# Crystals that contain selenium compared by band gaps

Using Quantum ESPRESSO 7.5 with WC, we obtained the band gaps of 6 crystals that contain selenium, listed in the table below. The crystal structures had been relaxed with r2SCAN+D3(BJ) before these calculations. Unlike the other columns, the mean atomic mass comes from the formula and not from the calculations.

| crystal | structure | band gap (eV) | mean atomic mass (u) |
|---|---|---|---|
| ZrHf2Te2Se4 | P3m1 | 0.0 | 113.25 |
| SeCO | R3m | 3.9 | 35.66 |
| WMo3Se2S6 | Pm | 0.8 | 68.50 |
| WMo3Se2S6 | Imm2 | 0.7 | 68.50 |
| HfSeS | C2/m | 0.5 | 96.51 |
| Hf2TeSeS2 | Cm | 0.0 | 104.61 |

The 3 crystals that contain hafnium have a mean band gap of 0.2 eV, the others one of 1.8 eV. In most pairs of crystals, the one with the larger band gap has the lower mean atomic mass.